Below are calculated values of the ionisation energy and minimum direct gap for 9 films with (001) faces, obtained with PBE in Quantum ESPRESSO. We took structures that had already been relaxed with PBEsol.

```
crystal,crystal structure,film,ionisation energy (eV),minimum direct gap (eV)
Ge(001),diamond,"8.5 Å, H-capped",4.809,1.2
LiCl(001),rock salt,7.7 Å,7.009,5.9
Al2SiO5(001),Cmcm,4.5 Å,5.212,2.9
PbS(001),rock salt,8.9 Å,4.362,0.9
CsCl(001),rock salt,13.8 Å,5.794,4.8
Sr4H7F(001),–,"14 Å, F at the surface",4.134,3.0
NaCl(001),rock salt,8.4 Å,6.706,5.1
CdS(001),rock salt,5.4 Å,5.268,2.0
Si(001),diamond,"10.9 Å, H-capped",5.022,1.2
```

At one end of the range sits LiCl(001), whose minimum direct gap is 5.9 eV, and at the other end sits PbS(001), with 0.9 eV. As a rule, though not in every case, the crystals with a larger minimum direct gap are also those with a higher ionisation energy. Sr4H7F(001) and Si(001) run against this tendency. Although the minimum direct gap of Sr4H7F(001) is larger, 3.0 eV as against 1.2 eV, its ionisation energy (4.134 eV) is lower than that of Si(001) (5.022 eV). The mean minimum direct gap is 5.3 eV among the 3 crystals that contain chlorine and 1.9 eV among those that do not.